# Electron affinity, surface energy and band gap of films that contain sodium

Below are 16 films that contain sodium with their electron affinity, surface energy and band gap. The values come from calculations with PBE, run in GPAW.

```
crystal,crystal structure,film,electron affinity (eV),surface energy (J/m²),band gap (eV)
NaHClF(11-20),R3m,6.1 Å,2.028,0.1,4.77
Na2BrF(110),P4/mmm,5.6 Å,2.177,0.0,4.70
KNaCl2(11-20),R-3m,8.5 Å,1.696,0.2,4.38
NaCl(110),rock salt,8.1 Å,2.038,0.3,4.32
Na3HF2(001),C2/m,12.7 Å,0.774,0.4,3.88
RbNaICl(110),P4mm,12.9 Å,1.874,0.1,3.86
Na2S(110),antifluorite,9.3 Å,2.289,0.4,2.27
NaLiAl2S4(11-20),P3m1,5.8 Å,3.895,0.2,1.92
KNaTe(001),Pnma,14.1 Å,1.735,0.3,1.81
NaCuCl2(11-20),P3m1,4.1 Å,2.301,0.2,1.70
Na3PSe4(100),P-42_1c,14.7 Å,4.021,0.2,1.36
NaScTeS(11-20),R3m,6.0 Å,3.662,0.6,0.98
Na3AsSe4(100),P-42_1c,11.1 Å,4.626,0.2,0.93
NaBiS2(100),Fdd2,6.1 Å,3.982,0.6,0.86
Na3P(0001),P6_3/mmc,13.3 Å,2.191,0.3,0.47
NaCuO2(100),C2/m,8.6 Å,5.084,0.2,0.36
```

The electron affinity is largest for NaCuO2(100) (5.084 eV) and smallest for Na3HF2(001) (0.774 eV). The electron affinity and the band gap tend to move in opposite directions. A larger electron affinity mostly goes with a smaller band gap.

One exception is NaHClF(11-20). It has a larger electron affinity than Na3HF2(001) (2.028 eV against 0.774 eV), but a larger band gap (4.77 eV against 3.88 eV). Among the crystals, 3 contain fluorine. On average, their electron affinity is 1.660 eV. The remaining crystals average 3.030 eV.